## A comparison of formation energy and bulk modulus in crystals with the rock-salt structure

Using the unnamed code with r2SCAN, the formation energy and bulk modulus were calculated for 16 crystals with the rock-salt structure, and the results are collected in the table below.

```
crystal  formation energy (eV/atom)  bulk modulus (GPa)
KCl                          -2.239               19.16
ScN                          -2.198              213.26
ScS                          -2.149              106.92
HfN                          -1.880              283.57
LaAs                         -1.848               69.86
PaN                          -1.786              233.25
ZrS                          -1.593              140.72
YBi                          -1.145               58.22
InS                          -0.559               66.26
AlP                          -0.380              110.37
AlAs                         -0.269               91.09
SnTe                         -0.264               43.96
GaAs                         -0.043               83.95
SnP                          -0.004               81.51
GaSb                          0.064               63.71
SnC                           1.221              154.75
```

The formation energy ranges from -2.239 eV/atom for KCl up to 1.221 eV/atom for SnC. The bulk modulus and the formation energy do not seem to be related in any clear way for these crystals. Taking only the 3 crystals that contain tin, the mean formation energy comes out as 0.318 eV/atom, compared with -1.233 eV/atom for the remaining ones.